Each row is one of 13 crystals of space group C2, with its effective electron mass and effective hole mass as calculated with r2SCAN+D3(BJ)-ATM in the unnamed code.

| crystal | electron mass (mₑ) | hole mass (mₑ) |
|---|---|---|
| In2Cu2SeS3 | 0.069 | 0.263 |
| Ga2Cu2Se3S | 0.105 | 0.288 |
| Ga4Cu2P2Se3S | 0.123 | 0.296 |
| In2Ag2SeS3 | 0.115 | 0.308 |
| Ga2Cu2SeS3 | 0.153 | 0.398 |
| Li2In2SeS3 | 0.300 | 0.614 |
| Bi4Se3O3 | 0.320 | 0.657 |
| ScAlIn2N4 | 0.231 | 0.716 |
| Bi4S3O3 | 0.323 | 0.719 |
| P4S3O3 | 0.672 | 1.154 |
| Ti3Br5ClF6 | 1.501 | 1.212 |
| As4S3O3 | 0.587 | 1.653 |
| MgHfSi2O7 | 0.726 | 2.516 |

Nothing in the table has an effective hole mass above that of MgHfSi2O7, 2.516 mₑ, or below that of In2Cu2SeS3, 0.263 mₑ. There's a trend here: go to a larger effective hole mass and the effective electron mass tends to be larger too. Not every pair fits. With 0.308 mₑ, In2Ag2SeS3 has a larger effective hole mass than Ga4Cu2P2Se3S (0.296 mₑ), and still its effective electron mass of 0.115 mₑ is smaller than that of Ga4Cu2P2Se3S, 0.123 mₑ. The 7 crystals that contain selenium have a mean effective hole mass of 0.403 mₑ, and the rest a mean of 1.328 mₑ.